Table of computed change in volume per atom, density of states near the Fermi level and distance to the site's neighbours for point defects in crystals that contain tellurium

This table collects the calculated change in volume per atom, density of states near the Fermi level and distance to the site's neighbours of 10 point defects in crystals that contain tellurium. VASP serves for all calculations, which use PBEsol.

| crystal | crystal structure | defect | change in volume (%) | DOS within 0.4 eV of the Fermi level (states/eV per atom) | mean distance to neighbours (Å) |
|---|---|---|---|---|---|
| Sb2Te3 | Immm | 16.7% Bi | 0.9 | 0.6 | 3.142 |
| Zr6FeTe2 | P-62m | Br-doped, cell of 27 atoms | −1.0 | 0.9 | 2.943 |
| ScTe | P6_3/mmc | 6.25% W | −1.6 | 0.7 | 2.844 |
| AlAgTe2 | R-3m | Sb-doped, cell of 28 atoms | −0.3 | 0.4 | 2.840 |
| GaInTe2 | R-3m | Pd-doped, cell of 28 atoms | −2.9 | 0.4 | 2.801 |
| GaIn2Te2Se | P3m1 | Al-doped, cell of 24 atoms | 0.3 | 0.4 | 2.741 |
| PdTe2 | CdI2 type | 25% Mo, −1% biaxial strain in the (0001) plane | 3.5 | 0.6 | 2.690 |
| PdPtTeS | Pmm2 | 12.5% Sb | −1.3 | 0.3 | 2.533 |
| PdPtTe2Se2 | P3m1 | 25% S | −1.8 | 0.4 | 2.505 |
| Sc3Te3N | P-62m | S-doped, cell of 28 atoms | 1.7 | 0.3 | 2.370 |

The density of states near the Fermi level and the distance to the site's neighbours follow a common trend: where the density of states near the Fermi level is higher, the distance to the site's neighbours is usually larger too. One exception is PdTe2 with 25% Mo: its density of states near the Fermi level is higher than that of Sb-doped AlAgTe2 (0.6 states/eV per atom against 0.4 states/eV per atom), yet its distance to the site's neighbours is smaller (2.690 Å against 2.840 Å).